For 7 crystals that contain gallium, the estimated Vickers hardness and longitudinal speed of sound given here were calculated with r2SCAN+D3(BJ)-ATM, using the unnamed code. Such calculations leave open whether all of these crystals are accessible in practice. Some of them exist only as theoretical structures.

| crystal | estimated Vickers hardness (GPa) | longitudinal speed of sound (km/s) |
|---|---|---|
| GaBPN (P3m1) | 20 | 8.819 |
| AlGaIn4N6 (Cm) | 11 | 6.316 |
| GaIn2N3 (Cm) | 11 | 6.094 |
| AlGaAsP (I2_12_12_1) | 8 | 6.193 |
| Ga2SbAs (P3m1) | 6 | 4.552 |
| GaIn3As3P (Amm2) | 5 | 4.546 |
| GaIn3SbAs3 (Amm2) | 4 | 4.107 |

Among the crystals listed, GaBPN has the highest longitudinal speed of sound, at 8.819 km/s, and GaIn3SbAs3 the lowest, at 4.107 km/s. The estimated Vickers hardness and the longitudinal speed of sound tend to increase together: where the estimated Vickers hardness is higher, the longitudinal speed of sound is mostly higher too. An exception is GaIn2N3 compared with AlGaAsP: its estimated Vickers hardness is higher, 11 GPa against 8 GPa, yet its longitudinal speed of sound, 6.094 km/s, is lower than the 6.193 km/s of AlGaAsP. Averaged over the 3 crystals that contain nitrogen, the longitudinal speed of sound is 7.076 km/s. For the others it is 4.849 km/s.